# Table of calculated effective hole mass and minimum direct gap for sheets that contain sulfur

For 6 sheets that contain sulfur, the effective hole mass and minimum direct gap given in the table were obtained from PBEsol calculations performed with GPAW. The crystal structures used in these calculations had previously been relaxed at the r2SCAN+D3(BJ) level.

```
crystal             form  hole mass (mₑ)  minimum direct gap (eV)
Pt2SnSe4S2      2 layers           1.118                      1.3
GaInS2          2 layers           3.974                      1.4
Mo4Se7S     single layer           0.607                      1.5
Hf3SeS5         3 layers           0.242                      1.5
MoS2            3 layers           0.849                      1.6
HfS2        single layer           0.229                      1.9
```

- Among the crystals in the table, HfS2 has the largest minimum direct gap (1.9 eV), whereas Pt2SnSe4S2 has the smallest (1.3 eV).
- In general, a larger minimum direct gap goes along with a smaller effective hole mass in this set.
- This trend does not hold for every pair, however. Of MoS2 and Hf3SeS5, MoS2 has the larger minimum direct gap (1.6 eV against 1.5 eV), yet its effective hole mass (0.849 mₑ) is larger than that of Hf3SeS5 (0.242 mₑ).
- For the 3 crystals that contain selenium, the mean minimum direct gap amounts to 1.4 eV, whereas the other crystals have a mean of 1.6 eV.